# Computed transverse speed of sound, shear modulus and Grüneisen parameter of crystals that contain potassium

Calculations with PET-OMAD-S, run in UPET, gave the transverse speed of sound, shear modulus and Grüneisen parameter of 8 crystals that contain potassium, which are listed in the table.

```
crystal	transverse speed of sound (km/s)	shear modulus (GPa)	Grüneisen parameter at 300 K
KNa3F4 (Pm-3m)	3.110	25	1.87
K2AuSb (Cmcm)	1.261	8	1.83
Rb3KI4 (Pm-3m)	1.183	5	1.80
Rb3KBr4 (Pm-3m)	1.480	7	1.75
Rb3KCl4 (Pm-3m)	1.806	9	1.64
CsK3Cl4 (Pm-3m)	1.900	9	1.63
K7NaSe4 (P-43m)	1.785	8	1.61
Rb3KF4 (Pm-3m)	2.044	15	1.55
```

Comparing the Grüneisen parameter with the transverse speed of sound gave no clear pattern for the crystals in the table. Of the crystals in the table, KNa3F4 had the largest Grüneisen parameter, at 1.87, and Rb3KF4 the smallest Grüneisen parameter, at 1.55.